# Computed band gap and mean nearest-neighbour distance for films with (010) faces that contain tellurium

This table covers 14 films with (010) faces that contain tellurium. The band gap and mean nearest-neighbour distance shown for each were computed with r2SCAN, and the runs were done in VASP 6.6.1.

```
crystal            crystal structure    film  band gap (eV)  mean nearest-neighbour distance (Å)
Zn5TeSeS3(010)                  Imm2   3.9 Å          2.270                                2.306
GaInTeS2(010)                   Imm2  15.0 Å          2.124                                2.408
Ag4TeSe(010)                      Pc   4.3 Å          1.573                                2.552
Zn2CdHg3Te6(010)                  Cm  13.4 Å          1.270                                2.696
Zn2BeTeS2(010)                  Imm2   5.9 Å          1.266                                2.275
PbTe(010)                  NiAs type   7.7 Å          0.967                                3.080
Ge2TeSe(010)                      Cm   6.1 Å          0.932                                2.538
GeSnTe2(010)                      Cm  12.9 Å          0.811                                2.827
ZnHg2Te3(010)                   Imm2  20.6 Å          0.665                                2.707
Pb3TeSe2(010)                   C2/c  19.8 Å          0.613                                3.017
Ge2Sb2Te5(010)                    Cm   9.0 Å          0.000                                2.787
Sn3Te2Se(010)                   C2/m  19.7 Å          0.000                                2.958
GeSnSb2Te5(010)                   Cm   9.3 Å          0.000                                2.854
Al2GaInTe3Se(010)               Immm  11.7 Å          0.000                                2.800
```

Taking only the 3 crystals that contain sulfur, the mean band gap is 1.887 eV. The remaining crystals average 0.621 eV. As a rule, the mean nearest-neighbour distance is smaller where the band gap is larger, with some exceptions. The trend does not hold for PbTe(010) and Ge2Sb2Te5(010). With 0.967 eV against 0.000 eV, PbTe(010) has the larger band gap, and still its mean nearest-neighbour distance, at 3.080 Å, is larger than that of Ge2Sb2Te5(010), at 2.787 Å.